We calculated the change in volume per atom and distance to the site's neighbours of 8 point defects in crystals that contain lead. The method was LDA, and the runs were done in SIESTA.

| crystal | crystal structure | defect | change in volume (%) | mean distance to neighbours (Å) |
|---|---|---|---|---|
| BaFe2PbO6 | P4/mmm | 8.33% F | 1.479 | 2.13 |
| Cd4PbSe5 | Imm2 | 12.5% Al | −4.562 | 2.40 |
| PbGeO3 | cubic perovskite | 25% Ga | 1.025 | 2.64 |
| Pb5Se2S3 | R-3m | 20% Ag | −7.844 | 2.70 |
| Li2HfPbSe4 | Pmm2 | Sb-doped, cell of 32 atoms | −1.877 | 2.73 |
| MgPbSeS | R3m | 14.3% Cl | −0.474 | 2.91 |
| SnPb3Se4 | Pm-3m | 12.5% Cl | 0.397 | 3.06 |
| CdPbI4 | P3m1 | In-doped, cell of 24 atoms | 1.097 | 3.10 |

Sorting by change in volume per atom does not sort the distance to the site's neighbours. The two look unrelated in this set of crystals. In the table, In-doped CdPbI4 has the largest distance to the site's neighbours. That value is 3.10 Å. At the other end sits BaFe2PbO6 with 8.33% F, with 2.13 Å.